Below are the change in volume per atom, distance to the site's neighbours and density of states near the Fermi level of 8 point defects in crystals that contain zirconium. They were calculated, not measured. The method was r2SCAN, and the program was VASP.

```
crystal,crystal structure,defect,change in volume (%),mean distance to neighbours (Å),DOS within 0.4 eV of the Fermi level (states/eV per atom)
ZrTa7C8,P2/m,6.25% N,-0.253,2.29,0.284
ZrTiCN,P4/mmm,"Pb-doped, cell of 32 atoms",3.776,2.50,0.302
ZrMoN2,P-6,16.7% Pb,2.262,2.42,0.341
ZrTiSi2,Pmc2_1,25% Hf,-0.618,2.71,0.342
ZrN,rock salt,6.25% V,-1.452,2.26,0.343
ZrAl2,P6_3/mmc,"Cd-doped, cell of 36 atoms",0.751,2.68,0.379
ZrAg5,P4/mmm,"Cd-doped, cell of 24 atoms",0.628,2.99,0.488
Zr3Ti2Si3,P6_3/mcm,"Hf-doped, cell of 32 atoms",0.981,2.77,0.534
```

Where the distance to the site's neighbours is larger, the density of states near the Fermi level is mostly higher too. An exception appears with Pb-doped ZrTiCN and ZrN with 6.25% V. With 2.50 Å, Pb-doped ZrTiCN has the larger distance to the site's neighbours, while ZrN with 6.25% V has 2.26 Å. The density of states near the Fermi level of Pb-doped ZrTiCN, 0.302 states/eV per atom, is lower than the 0.343 states/eV per atom of ZrN with 6.25% V.

The mean density of states near the Fermi level is 0.329 states/eV per atom for the 3 crystals that contain nitrogen. For the rest it is 0.405 states/eV per atom. No crystal in the table exceeds the density of states near the Fermi level of Hf-doped Zr3Ti2Si3, which is 0.534 states/eV per atom. None falls below that of ZrTa7C8 with 6.25% N, which is 0.284 states/eV per atom.